### A table of distance to the site's neighbours, gap between filled and empty levels and change in volume per atom for point defects in crystals that contain copper

For 7 point defects in crystals that contain copper I computed the distance to the site's neighbours, gap between filled and empty levels and change in volume per atom with HSE06 in the unnamed plane-wave code. The table gives the results.

| crystal | crystal structure | defect | mean distance to neighbours (Å) | gap between filled and empty levels (eV) | change in volume (%) |
|---|---|---|---|---|---|
| Cu2ZnSnSe4 | I-4 | Li-doped, cell of 40 atoms | 2.5087 | 0.0 | −1.48 |
| SrYCuSe3 | Cmcm | 16.7% Pd | 2.5838 | 0.0 | −0.06 |
| CuSbS2 | Pnma | Ge-doped, cell of 32 atoms | 2.5757 | 0.1 | 0.38 |
| SrCuAs | P6_3/mmc | 12.5% Sn | 2.5766 | 0.0 | 2.71 |
| GaCuTe2 | I-42d | 25% Ag | 2.7486 | 1.2 | 2.90 |
| InCuO2 | R-3m | 12.5% S | 2.1326 | 1.7 | 4.21 |
| CuPN2 | I-42d | 25% Mo | 1.9094 | 1.0 | 6.85 |

As a tendency, I see a larger change in volume per atom in the crystals whose gap between filled and empty levels is larger. Compared with SrCuAs with 12.5% Sn, Ge-doped CuSbS2 has a larger gap between filled and empty levels (0.1 eV against 0.0 eV) and still a change in volume per atom that is smaller (0.38 % against 2.71 %).